The table lists 10 crystals of space group P6_3/mmc. For each, it gives the net spin moment per atom and density of states near the Fermi level. The values were calculated with WC in FLEUR MaX-R8.1. The geometries came from an earlier relaxation with PBEsol.

| crystal | net moment per atom (μB) | DOS within 0.2 eV of the Fermi level (states/eV per atom) |
|---|---|---|
| CeNiAs | 0.00 | 2.0 |
| LaCrGe3 | 0.25 | 0.3 |
| CrMo2N | 0.27 | 1.1 |
| MnCoGe | 0.93 | 0.8 |
| MnNi2Sb | 1.03 | 0.6 |
| GaFe3 | 1.56 | 0.8 |
| Fe3Sn | 1.64 | 0.6 |
| GdCrGe3 | 1.65 | 0.4 |
| Mn2Sn | 1.88 | 0.8 |
| Fe2Pd | 1.96 | 1.2 |

Of all the crystals, CeNiAs reached the highest density of states near the Fermi level: 2.0 states/eV per atom. LaCrGe3 had the lowest density of states near the Fermi level: 0.3 states/eV per atom. No clear pattern connected density of states near the Fermi level with net spin moment per atom among these crystals. The 3 crystals that contain germanium had a mean density of states near the Fermi level of 0.5 states/eV per atom. The others averaged 1.0 states/eV per atom.